## Calculated densities of states near the Fermi level for crystals that contain tungsten

Here we compare densities of states near the Fermi level for 19 crystals that contain tungsten. The values come from calculations with LDA (VWN), run in FLEUR. The structures were relaxed beforehand with r2SCAN, a different method. Mean atomic mass needs no calculation. The formula alone gives it.

| crystal | structure | mean atomic mass (u) | DOS within 0.2 eV of the Fermi level (states/eV per atom) |
|---|---|---|---|
| WSb2 | Pnnm | 142 | 0.860 |
| Ta3AgPtW3 | Pmmm | 175 | 0.857 |
| WN | wurtzite | 99 | 0.693 |
| TaAgW3 | Cm | 168 | 0.642 |
| VWSiC | Pmm2 | 69 | 0.602 |
| W2C | P-31m | 127 | 0.577 |
| W4MoN5 | P-6m2 | 90 | 0.535 |
| Nb4W5 | P-3m1 | 143 | 0.528 |
| W5Mo4 | P-3m1 | 145 | 0.526 |
| W2C | Pnnm | 127 | 0.508 |
| VWN2 | Pmm2 | 66 | 0.482 |
| ZrW3Si5 | Cm | 87 | 0.401 |
| TaW2CN2 | Amm2 | 98 | 0.336 |
| VW2Si6 | Fmmm | 65 | 0.318 |
| Zr2W3N5 | P-6m2 | 80 | 0.298 |
| GaWP | C2 | 95 | 0.291 |
| TaW2Si6 | Fmmm | 80 | 0.265 |
| Nb2W2CN3 | P3m1 | 76 | 0.261 |
| TiAl6W | C2/m | 49 | 0.240 |

The highest density of states near the Fermi level belongs to WSb2 (0.860 states/eV per atom). The lowest density of states near the Fermi level belongs to TiAl6W (0.240 states/eV per atom). Density of states near the Fermi level and mean atomic mass tend to move together. Where the density of states near the Fermi level is higher, the mean atomic mass is mostly higher. One exception is VWSiC compared with TaW2CN2. The density of states near the Fermi level of VWSiC is higher (0.602 states/eV per atom against 0.336 states/eV per atom). Its mean atomic mass, 69 u, is still lower than the 98 u of TaW2CN2. Compare W4MoN5 with W5Mo4. Their density of states near the Fermi level values, 0.535 states/eV per atom and 0.526 states/eV per atom, nearly match. Their mean atomic mass values, 90 u and 145 u, clearly do not.